Crystals that contain cobalt: formation energy, density, net spin moment per atom and mean nearest-neighbour distance

Listed below are 9 crystals that contain cobalt together with their formation energy, density, net spin moment per atom and mean nearest-neighbour distance. The values come from PBEsol calculations performed in VASP.

| crystal | structure | formation energy (eV/atom) | density (g/cm³) | net moment per atom (μB) | mean nearest-neighbour distance (Å) |
|---|---|---|---|---|---|
| CoRu | Pmm2 | 0.1367 | 11.292 | 0.2 | 2.48 |
| Fe6Co4NiPt | C2/m | 0.0094 | 10.039 | 1.9 | 2.44 |
| CoNi2Cu | R3m | 0.0364 | 9.401 | 0.7 | 2.44 |
| CoCu3 | C2/m | 0.1251 | 9.345 | 0.3 | 2.46 |
| Fe2CoNi5 | Pmmm | -0.0710 | 9.107 | 1.3 | 2.45 |
| Co2Ni2SiGe | P3m1 | -0.3901 | 8.577 | 0.0 | 2.32 |
| Al2CoRh | P4/mmm | -0.8497 | 7.325 | 0.0 | 2.49 |
| TiNbAl3Co | Amm2 | -0.3446 | 5.315 | 0.1 | 2.65 |
| MnCoF4 | Cmmm | -1.9640 | 4.365 | 0.3 | 2.03 |

Taken as a whole, the entries with a higher formation energy also show a higher density in most cases. A case that does not fit is the comparison of CoCu3 (formation energy 0.1251 eV/atom, density 9.345 g/cm³) with Fe6Co4NiPt (formation energy 0.0094 eV/atom, density 10.039 g/cm³), where the higher formation energy is accompanied by a lower density.